Elastic constant C12, density, elastic constant C44 and shear modulus of crystals that contain lead

This table collects calculated elastic constant C12, density, elastic constant C44 and shear modulus for 9 crystals that contain lead, obtained with PET-OMat-S+D3(BJ) in UPET.

```
crystal     structure  C12 (GPa)  density (g/cm³)  C44 (GPa)  shear modulus (GPa)
CsNaPb2Br6     P4/mmm       7.18              4.1       4.28                  8.5
SnPbI6             R3       8.13              5.5       5.69                  6.0
CdPbI4           P3m1      11.88              6.0       5.76                  7.0
Cs2SnPbCl6       P4/m      18.33              3.9       6.30                  8.7
PbO            P4/nmm      61.19              9.2      13.89                 15.1
PbBi6S10         R-3m      26.66              6.8      19.67                 20.1
CdPbAs2         I-42d      42.43              6.5      20.20                 13.1
PbBi6Se10        R-3m      24.44              7.8      23.51                 20.0
BaPb2P2         P-3m1      52.01              6.8      25.28                  9.6
```

A higher elastic constant C12 mostly goes with a higher elastic constant C44 in this table. PbO has a higher elastic constant C12 than PbBi6Se10, 61.19 GPa against 24.44 GPa. Its elastic constant C44 is nevertheless lower, 13.89 GPa against 23.51 GPa. PbO has the highest elastic constant C12 in the set, 61.19 GPa, while CsNaPb2Br6 has the lowest elastic constant C12, 7.18 GPa.